This page gives calculated Fermi velocity, maximum atomic spin moment and volume per atom for 14 crystals that contain gold. The calculations were done in VASP at the PBEsol level.

| crystal | structure | mean Fermi velocity (×10⁵ m/s) | max. spin moment of an atom (μB) | volume per atom (Å³) |
|---|---|---|---|---|
| MnZn2Au | P4/mmm | 5.423 | 2.727 | 14.09 |
| MnAu3 | Cu3Au type | 5.408 | 4.050 | 16.48 |
| BaMnAu2 | P4/mmm | 4.775 | 3.952 | 21.97 |
| MnAlFeAu | F-43m | 4.772 | 3.129 | 13.45 |
| LaMnAu2 | P4/mmm | 4.402 | 3.881 | 20.02 |
| Zn2CoAu | P4/mmm | 4.395 | 0.226 | 13.27 |
| GaFe2Au | Heusler | 3.124 | 2.283 | 13.35 |
| CoAu | R-3m | 3.089 | 1.767 | 14.05 |
| Mn2AlAu | Pmmm | 3.056 | 2.922 | 14.06 |
| Ni2AgAu | P2/m | 2.738 | 0.392 | 13.74 |
| Eu2AuPt | Heusler | 2.227 | 6.513 | 22.84 |
| MnAlNiAu | Pmmm | 2.223 | 3.056 | 13.35 |
| ErScGaAu | F-43m | 1.518 | 2.498 | 20.42 |
| Eu2AuGe | Heusler | 0.797 | 6.472 | 24.18 |

For these crystals, knowing the Fermi velocity tells you little about the volume per atom. The mean Fermi velocity is 4.294 ×10⁵ m/s for the 7 crystals that contain manganese and 2.555 ×10⁵ m/s for all other crystals in the table. LaMnAu2 and Zn2CoAu are a good example that a similar Fermi velocity does not mean a similar volume per atom: 4.402 ×10⁵ m/s and 4.395 ×10⁵ m/s, but 20.02 Å³ and 13.27 Å³.

A word of caution: some of these crystals exist only on paper, and calculations of this kind can't tell us which ones can be made.